The following table holds calculated band gap and effective hole mass for 9 crystals that contain oxygen. The calculations used r2SCAN and were run in VASP. Before these calculations, the structures were relaxed with PBEsol. Unlike the other columns, the mean atomic mass is taken from the formula, not from the calculations.

| crystal | band gap (eV) | hole mass (mₑ) | mean atomic mass (u) |
|---|---|---|---|
| Cu7AgO4 (C2/m) | 0.725 | 0.6 | 51 |
| SiGeP2O (Cc) | 1.344 | 0.7 | 36 |
| Nb2PbO6 (P-31m) | 2.340 | 0.6 | 54 |
| Pb2SbAs3O12 (P312) | 2.402 | 0.6 | 53 |
| HfSi2GeO8 (Cmm2) | 3.375 | 1.7 | 36 |
| Ba3Hf2SnO9 (P4/mmm) | 3.398 | 1.3 | 69 |
| LaAs3O9 (C222_1) | 3.606 | 2.6 | 39 |
| LaScO3 (Pnma) | 4.567 | 1.6 | 46 |
| ZnH2SO5 (P-1) | 5.186 | 1.9 | 20 |

The effective hole mass and the band gap mostly rise together: crystals with a larger effective hole mass usually show a larger band gap. Compare SiGeP2O and Pb2SbAs3O12: the first has the larger effective hole mass, 0.7 mₑ against 0.6 mₑ, but its band gap is smaller, 1.344 eV against 2.402 eV.